### Properties of crystals of space group R-3m: volume per atom, formation energy and density of states near the Fermi level

In the following table, 9 crystals of space group R-3m are compared by their volume per atom, formation energy and density of states near the Fermi level, as calculated with PBE in VASP 6.6.1. Unlike the other columns, the mean atomic mass is derived from the formula rather than from the calculations.

```
crystal	volume per atom (Å³)	mean atomic mass (u)	formation energy (eV/atom)	DOS within 0.2 eV of the Fermi level (states/eV per atom)
Mn2CdFe4Pb	14.42	81.6	0.45	1.215
CuRu	13.06	82.3	0.30	1.189
MnW3	14.96	151.6	0.10	0.806
Ti2Ge	18.30	56.1	-0.13	0.604
Ca2Hg3Ge	25.34	125.8	-0.30	0.472
Nb5C2N3	10.99	53.1	-0.85	0.447
NbW4	16.46	165.7	-0.06	0.407
Al2AsP	17.45	40.0	-0.27	0.327
Al4CoNiRu2	12.71	53.5	-0.68	0.216
```

At 1.215 states/eV per atom, Mn2CdFe4Pb has the highest density of states near the Fermi level in the table, and Al4CoNiRu2, at 0.216 states/eV per atom, has the lowest. A higher density of states near the Fermi level tends to go with a higher formation energy, although the relation is not strict. The tendency does not hold for Ca2Hg3Ge and NbW4: Ca2Hg3Ge has the higher density of states near the Fermi level of the two, 0.472 states/eV per atom against 0.407 states/eV per atom, but its formation energy, -0.30 eV/atom, is lower than that of NbW4, -0.06 eV/atom.